Below are the electronic permittivity and density of 9 crystals that contain oxygen. All values were calculated with LDA, using VASP 6.6.1.

```
crystal,structure,electronic relative permittivity,density (g/cm³)
CaMgSi2O6,C2/c,3.1,3.379
HfTiO4,I4_1/amd,5.0,6.863
Mg2TiGeO6,R3,4.3,4.531
SrO,rock salt,3.9,5.253
ZrGe2SnO6,P4/mmm,7.9,5.761
HfTiO4,I-4m2,5.4,6.535
BaSrO2,R-3m,4.2,5.793
Na3ClO,Pm-3m,3.0,2.370
ZrGe3O8,P2/m,4.7,6.034
```

A higher density generally goes with a higher electronic permittivity. Compare HfTiO4 (I4_1/amd) with ZrGe2SnO6: the density is 6.863 g/cm³ and 5.761 g/cm³, so HfTiO4 (I4_1/amd) has the higher density. The electronic permittivity of HfTiO4 (I4_1/amd) (5.0) is nevertheless lower than that of ZrGe2SnO6 (7.9). The density is almost equal for ZrGe2SnO6 and BaSrO2, at 5.761 g/cm³ and 5.793 g/cm³. Their electronic permittivity differs clearly: 7.9 against 4.2.